The formation energies of 10 crystals of four elements were calculated with PBEsol in VASP, and the results are collected in the following table. The mean atomic mass is fixed by the formula, so it is not among the calculated results.

<table>
<tr><th>crystal</th><th>formation energy (eV/atom)</th><th>mean atomic mass (u)</th></tr>
<tr><td>GaIn5Sb3As3 (Cm)</td><td>−0.12</td><td>103</td></tr>
<tr><td>Ta2SnPbS4 (P-6m2)</td><td>−0.94</td><td>102</td></tr>
<tr><td>Ga3In3As5P (P1)</td><td>−0.24</td><td>80</td></tr>
<tr><td>MgSc2AlAg4 (P4/mmm)</td><td>−0.33</td><td>72</td></tr>
<tr><td>ZrNb2Pb3O9 (P4/mmm)</td><td>−2.24</td><td>70</td></tr>
<tr><td>ScInTe2H2 (Pmm2)</td><td>−0.37</td><td>69</td></tr>
<tr><td>Zn2CdCo6Si3 (Cmmm)</td><td>−0.37</td><td>57</td></tr>
<tr><td>Co2NiSiGe (P3m1)</td><td>−0.38</td><td>55</td></tr>
<tr><td>Si4GeSnC2 (P3m1)</td><td>0.38</td><td>41</td></tr>
<tr><td>BaCaFeH6 (F-43m)</td><td>−0.51</td><td>27</td></tr>
</table>

The formation energy is highest for Si4GeSnC2, at 0.38 eV/atom, and lowest for ZrNb2Pb3O9, at −2.24 eV/atom. Sorting the crystals by formation energy leaves the mean atomic mass scattered, so within this table the two are not clearly related. Whether every crystal in the list can be made is not something these calculations reveal, and some of them exist only on paper.